# Computed elastic constant C33 and band gap of selected crystals that contain tellurium

For 8 crystals that contain tellurium, elastic constant C33 and band gap were computed at the LDA level using CP2K and are summarized in the table.

```
crystal             C33 (GPa)  band gap (eV)
GeSnTe2 (P4/mmm)          158           0.00
B2Te5 (I4/m)              124           0.61
Cd2TeS (R3m)               85           0.00
NaAlTe2 (I4/mcm)           85           1.17
Bi2Te2Se (R3m)             58           0.24
GeSnTeSe (R3m)             55           0.26
InBiSb2Te6 (R3m)           49           0.00
Cs2HgSnTe4 (I-42m)         49           0.53
```

No correlation between band gap and elastic constant C33 can be identified from these values.